The table below lists the effective electron mass and minimum direct gap of 6 crystals that contain magnesium, as calculated with PBEsol+D3(BJ) in Quantum ESPRESSO. Before the present calculations, all structures were relaxed with PBEsol. The mean atomic mass is included for reference. It is derived from the formula, not from the calculations.

```
crystal            electron mass (mₑ)  minimum direct gap (eV)  mean atomic mass (u)
MgCd3Se2S2 (Cmm2)                0.12                     1.15                 72.95
Mg3Te2Se (Imm2)                  0.17                     2.10                 67.85
Mg6TeSeS4 (P3m1)                 0.23                     1.11                 40.05
MgZn2O3 (Cmc2_1)                 0.23                     1.44                 33.84
Mg6ZnS7 (R-3m)                   0.40                     2.22                 31.12
Mg8SeS7 (P3m1)                   0.25                     2.65                 31.11
```

As the mean atomic mass increases, the effective electron mass mostly decreases. Compare Mg6ZnS7 with Mg8SeS7. The mean atomic mass is higher for Mg6ZnS7 (31.12 u, against 31.11 u), while the effective electron mass of Mg6ZnS7 is larger (0.40 mₑ, against 0.25 mₑ). Although the mean atomic mass is almost equal for Mg6ZnS7 (31.12 u) and Mg8SeS7 (31.11 u), the effective electron mass differs markedly, at 0.40 mₑ against 0.25 mₑ.